Maximum shift of a host atom, defect formation energy, gap between filled and empty levels and outward shift of the neighbours across a set of point defects in crystals that contain molybdenum

We calculated the maximum shift of a host atom, defect formation energy, gap between filled and empty levels and outward shift of the neighbours of 9 point defects in crystals that contain molybdenum with LDA, running the calculations in SIESTA 5.4.2. The table gathers the results.

| crystal | crystal structure | defect | max. shift of a host atom (Å) | defect formation energy (eV) | gap between filled and empty levels (eV) | mean outward shift of neighbours (Å) |
|---|---|---|---|---|---|---|
| Mo2TeSeS2 | P3m1 | Te-on-Mo antisite (next to 6 S), cell of 24 atoms | 0.17 | 5.489 | 0.042 | 0.2 |
| WMoO4 | P-6m2 | O vacancy (next to 3 W), cell of 23 atoms | 0.01 | 5.386 | 0.197 | 0.0 |
| MoSeS | P-6m2 | Mo vacancy (next to 6 Se), cell of 23 atoms | 0.09 | 5.038 | 0.000 | −0.1 |
| MoTe2 | P6_3/mmc | Mo vacancy, cell of 23 atoms | 0.08 | 3.042 | 0.000 | −0.1 |
| Mo2SeS3 | P3m1 | Se vacancy, cell of 23 atoms | 0.06 | 2.720 | 0.118 | 0.0 |
| MoTeSe | P-6m2 | Te vacancy, cell of 23 atoms | 0.15 | 2.589 | 0.137 | −0.1 |
| MoSe2 | P6_3/mmc | Se vacancy, cell of 23 atoms | 0.06 | 2.215 | 0.196 | −0.1 |
| Mo4TeSeS6 | Cm | Se-on-S antisite (site 4 of 6), cell of 24 atoms | 0.03 | 0.760 | 0.437 | 0.0 |
| WMoSe4 | P-6m2 | Mo-on-W antisite, cell of 24 atoms | 0.01 | −0.493 | 0.749 | 0.0 |

A crystal with a larger gap between filled and empty levels will, more often than not, have a smaller maximum shift of a host atom. The trend breaks for the Te vacancy in MoTeSe and the Mo vacancy in MoTe2: the Te vacancy in MoTeSe has a larger gap between filled and empty levels (0.137 eV, against 0.000 eV for the Mo vacancy in MoTe2), but the maximum shift of a host atom of the Te vacancy in MoTeSe is larger, at 0.15 Å against 0.08 Å. The defect energies are for neutral defects, with atoms exchanged with the pure elements.